Band gap and ionisation energy of films that contain sulfur

For 12 films that contain sulfur, the band gap and ionisation energy were calculated with PBE+D3 in SIESTA and collected in the table below. Before these calculations, all structures had been relaxed using PBEsol.

| crystal | crystal structure | film | band gap (eV) | ionisation energy (eV) |
|---|---|---|---|---|
| MgZn3HgS5(11-20) | R3m | 3.9 Å | 2.84 | 6.001 |
| MgCd4Se4S(100) | Imm2 | 8.5 Å | 1.79 | 5.724 |
| Hg5Te4S(100) | Imm2 | 6.8 Å | 1.19 | 5.001 |
| MgHg4S5(100) | I-4m2 | 8.3 Å | 1.30 | 5.510 |
| ZnCd3Se2S2(11-20) | R3m | 4.1 Å | 2.44 | 5.944 |
| Zn5Se2S3(11-20) | R3m | 3.9 Å | 3.37 | 6.093 |
| Rb2S(010) | Pnma | 10.1 Å | 1.95 | 2.308 |
| Mg5SeS4(11-20) | R3m | 6.0 Å | 3.01 | 5.831 |
| MgZn3SeS3(010) | Cm | 7.8 Å | 3.01 | 6.214 |
| Cd5Te4S(11-20) | R3m | 4.5 Å | 2.31 | 5.363 |
| MgCdTeS(11-20) | P3m1 | 4.3 Å | 2.94 | 5.938 |
| LiCuS(101) | P4_2/mmc | 9.5 Å | 1.12 | 3.422 |

Of the crystals listed, MgZn3SeS3(010) had the highest ionisation energy, 6.214 eV, and Rb2S(010) had the lowest ionisation energy, 2.308 eV. The table showed a tendency for crystals of larger band gap to have a higher ionisation energy.

An exception was Mg5SeS4(11-20): its band gap of 3.01 eV was larger than the 2.84 eV of MgZn3HgS5(11-20), yet its ionisation energy, 5.831 eV, was lower than that of MgZn3HgS5(11-20), 6.001 eV. The tendency did not hold for Rb2S(010) and Hg5Te4S(100) either. Of the two, Rb2S(010) had the larger band gap (1.95 eV, against 1.19 eV for Hg5Te4S(100)), and yet the ionisation energy of Rb2S(010), 2.308 eV, was lower than the 5.001 eV of Hg5Te4S(100). A mean ionisation energy of 5.870 eV was found for the 6 crystals that contain magnesium, compared with 4.689 eV for the remainder.